To get a feel for how such data can be read, we start from a table of 11 films with (100) faces. Their ionisation energy and surface energy were calculated with PBEsol in VASP.

```
crystal,crystal structure,film,ionisation energy (eV),surface energy (J/m²)
PdF4(100),I4_1md,13.2 Å,8.8,0.64
SnO2(100),P4_2/mnm,9.5 Å,8.1,1.29
MgZn4S5(100),I-4,12.8 Å,6.1,0.98
SrHfO3(100),I4/mcm,8.6 Å,6.0,1.35
Nb2O5(100),C2/m,6.4 Å,5.8,0.75
TeSe5(100),C2,21.1 Å,5.5,0.36
Cd5Te4Se(100),I-4m2,4.5 Å,5.4,0.24
In5As2P3(100),I-4m2,8.4 Å,5.1,0.61
Mg5ZnO6(100),C2/m,12.7 Å,5.1,1.00
AlIn2Cu3O6(100),C2/m,10.1 Å,5.0,1.24
Al4InSb4P(100),I-4,19.2 Å,5.0,0.90
```

The ionisation energy and the surface energy do not seem to follow each other in any clear way for the crystals listed.